# Fermi velocity and density of states near the Fermi level of crystals of two elements

For 9 crystals of two elements I computed the Fermi velocity and density of states near the Fermi level with WC. The calculations were carried out in FLEUR, and the table summarizes the results. For the geometries, I used structures relaxed beforehand with a different method, PBE. The mean atomic mass is given for reference and comes from the chemical formula, not from any calculation.

<table>
<tr><th>crystal</th><th>mean atomic mass (u)</th><th>mean Fermi velocity (×10⁵ m/s)</th><th>DOS within 0.2 eV of the Fermi level (states/eV per atom)</th></tr>
<tr><td>CuPt3 (Pmmm)</td><td>162</td><td>2.6</td><td>1.392</td></tr>
<tr><td>PdBi (R-3m)</td><td>158</td><td>8.9</td><td>0.461</td></tr>
<tr><td>GaPb (I-4m2)</td><td>138</td><td>10.2</td><td>0.594</td></tr>
<tr><td>WN (WC type)</td><td>99</td><td>6.9</td><td>0.526</td></tr>
<tr><td>Al2W (antifluorite)</td><td>79</td><td>3.7</td><td>1.161</td></tr>
<tr><td>TiCo (CsCl type)</td><td>53</td><td>3.2</td><td>0.984</td></tr>
<tr><td>Mg3In (Cu3Au type)</td><td>47</td><td>10.5</td><td>0.400</td></tr>
<tr><td>VAl (P4/mmm)</td><td>39</td><td>3.6</td><td>0.734</td></tr>
<tr><td>TiSi (Cmmm)</td><td>38</td><td>4.2</td><td>0.565</td></tr>
</table>

In this set, the Fermi velocity is highest for Mg3In and lowest for CuPt3, at 10.5 ×10⁵ m/s and 2.6 ×10⁵ m/s respectively. As a rule, though not without exception, a crystal with a higher Fermi velocity has a lower density of states near the Fermi level here. This does not hold for GaPb and WN. Although GaPb has the higher Fermi velocity (10.2 ×10⁵ m/s against 6.9 ×10⁵ m/s), its density of states near the Fermi level (0.594 states/eV per atom) is higher than that of WN (0.526 states/eV per atom).